## Poisson's ratio, band gap and bulk modulus for a set of crystals that contain mercury

For 14 crystals that contain mercury, the Poisson's ratio, band gap and bulk modulus were calculated with rVV10, using the unnamed plane-wave code, and the results are collected in the following table.

| crystal | Poisson's ratio | band gap (eV) | bulk modulus (GPa) |
|---|---|---|---|
| Hg3Bi2S2Cl8 (C2/m) | 0.35 | 2.722 | 31.5 |
| Hg3BiSbS2Cl8 (Cm) | 0.34 | 2.656 | 29.6 |
| Hg3Sb2S2Cl8 (C2/m) | 0.34 | 2.615 | 27.7 |
| HgH4C3NCl2 (P-1) | 0.33 | 2.522 | 15.0 |
| HgH4C3Br2N (P-1) | 0.34 | 2.247 | 13.7 |
| HgH4C3NF2 (P-1) | 0.36 | 2.179 | 28.4 |
| HgH4C3I2N (P-1) | 0.33 | 1.900 | 12.3 |
| HgGe2Br6 (P-3m1) | 0.33 | 1.671 | 21.6 |
| HgS (P3_221) | 0.27 | 1.145 | 24.8 |
| ZnHg2S3 (P1) | 0.29 | 0.950 | 31.6 |
| Zn5HgS6 (P1) | 0.30 | 0.863 | 64.7 |
| HgI2 (P4_2/nmc) | 0.36 | 0.780 | 17.4 |
| Zn2HgS3 (P1) | 0.30 | 0.711 | 48.9 |
| HgGeS (P3m1) | 0.39 | 0.455 | 23.8 |

At one end of the range lies Hg3Bi2S2Cl8, whose band gap of 2.722 eV is the largest in the table. At the other end lies HgGeS, with 0.455 eV. If the crystals are sorted by band gap, the values of Poisson's ratio show no recognisable trend. For the 4 crystals that contain chlorine, the band gap averages 2.629 eV. The remaining crystals average 1.290 eV.